Below are mean nearest-neighbour distance, minimum direct gap and density of 15 crystals of space group Fm-3m. All values were calculated with r2SCAN using the unnamed plane-wave code.

| crystal | mean nearest-neighbour distance (Å) | minimum direct gap (eV) | density (g/cm³) |
|---|---|---|---|
| LaH3 | 2.413 | 0.29 | 5.449 |
| Ba2HfTiS6 | 2.629 | 0.31 | 4.877 |
| KLaSn2O6 | 2.193 | 2.30 | 6.387 |
| K2TaAsO6 | 2.040 | 2.70 | 6.286 |
| K2TeCl6 | 2.778 | 2.96 | 2.639 |
| Tl2SnCl6 | 2.688 | 2.96 | 4.885 |
| HfTiPb2O6 | 2.149 | 2.97 | 9.345 |
| Sr6SnO8 | 2.347 | 3.02 | 4.928 |
| ScTaPb2O6 | 2.171 | 3.07 | 9.095 |
| PaBa2YO6 | 2.362 | 3.93 | 6.734 |
| Ba2ScSbO6 | 2.191 | 4.24 | 6.424 |
| Ba2ZrGeO6 | 2.138 | 4.54 | 6.712 |
| Sr2ZrGeO6 | 2.093 | 4.84 | 5.806 |
| Tl2SiF6 | 1.991 | 5.37 | 6.082 |
| CaSnF6 | 2.003 | 6.67 | 3.028 |

A larger minimum direct gap tends to go with a smaller mean nearest-neighbour distance in this set. Counterexample: PaBa2YO6, minimum direct gap 3.93 eV, mean nearest-neighbour distance 2.362 Å, against K2TaAsO6, minimum direct gap 2.70 eV, mean nearest-neighbour distance 2.040 Å. The minimum direct gap is larger for PaBa2YO6, the mean nearest-neighbour distance larger. A pair close in minimum direct gap is K2TeCl6 and HfTiPb2O6 (2.96 eV, 2.97 eV). Their mean nearest-neighbour distances are 2.778 Å and 2.149 Å. K2TeCl6 has the largest mean nearest-neighbour distance in the table, 2.778 Å, and Tl2SiF6 the smallest, 1.991 Å.